We calculated the surface energy and mean nearest-neighbour distance for 8 films with (100) faces using PET-OMat-S in UPET, and the results are gathered in the table.

```
crystal        crystal structure    film  surface energy (J/m²)  mean nearest-neighbour distance (Å)
YScO3(100)                  Pnma   8.6 Å                    1.2                                2.083
MnFeGe4(100)                I422   8.8 Å                    1.3                                2.457
GaNiIrBi(100)             Pmn2_1   7.8 Å                    0.8                                2.515
Ni3Pt2(100)                 C2/m   7.5 Å                    2.4                                2.522
Cu3SbTe4(100)              I-42m  12.1 Å                    0.4                                2.580
Cu2AgSn(100)                Ama2   8.9 Å                    0.8                                2.649
Sc5GeTe4(100)               I4/m  18.2 Å                    0.6                                2.771
Ca2Sb(100)                I4/mmm   9.4 Å                    0.5                                3.176
```

- Looking down the table, you will see that a smaller mean nearest-neighbour distance mostly comes with a higher surface energy, although not in every case.
- There are exceptions, Ni3Pt2(100) among them. Its surface energy (2.4 J/m²) is higher than that of YScO3(100) (1.2 J/m²), while its mean nearest-neighbour distance (2.522 Å) is larger than that of YScO3(100) (2.083 Å).
- Of all entries, Ni3Pt2(100) has the highest surface energy (2.4 J/m²) and Cu3SbTe4(100) has the lowest surface energy (0.4 J/m²).